## Mean nearest-neighbour distance and density of states near the Fermi level of crystals of space group C2/m

Values of mean nearest-neighbour distance and density of states near the Fermi level for 16 crystals of space group C2/m are given below. They were computed with the unnamed plane-wave code using PBEsol. Mean atomic masses are obtained from the formulas and are independent of the calculations.

| crystal | mean nearest-neighbour distance (Å) | mean atomic mass (u) | DOS within 0.2 eV of the Fermi level (states/eV per atom) |
|---|---|---|---|
| MgHg2 | 2.9541 | 141.83 | 0.3 |
| In3Au2 | 2.7952 | 147.68 | 0.4 |
| GeSn | 2.7345 | 95.67 | 0.4 |
| Ti2Mo5 | 2.6830 | 82.21 | 0.8 |
| Ta2MnCrW2 | 2.6318 | 139.42 | 1.2 |
| NbRu4Mo | 2.5832 | 98.86 | 1.2 |
| Al2CuRh | 2.5577 | 55.10 | 0.3 |
| Ga4Ru3 | 2.5139 | 83.16 | 0.7 |
| TaAsP | 2.4850 | 95.62 | 0.1 |
| Fe2Ni | 2.4472 | 56.79 | 1.0 |
| Co6Ru | 2.4386 | 64.95 | 1.5 |
| Pd5Si3Ge2 | 2.4330 | 76.16 | 0.3 |
| Ni2AsP | 2.2896 | 55.82 | 0.4 |
| Si4C | 2.0251 | 24.87 | 0.1 |
| Ge3C | 2.0103 | 57.48 | 0.3 |
| Cr2GaAuO4 | 1.9965 | 54.34 | 0.2 |

The largest mean nearest-neighbour distance in the table is that of MgHg2 (2.9541 Å), the smallest that of Cr2GaAuO4 (1.9965 Å). Mean atomic mass and mean nearest-neighbour distance tend to rise together across the table. One exception: mean atomic mass is 76.16 u for Pd5Si3Ge2 and 55.10 u for Al2CuRh, while mean nearest-neighbour distance is 2.4330 Å for Pd5Si3Ge2 and 2.5577 Å for Al2CuRh, so the mean nearest-neighbour distance of Pd5Si3Ge2 is smaller despite its higher mean atomic mass.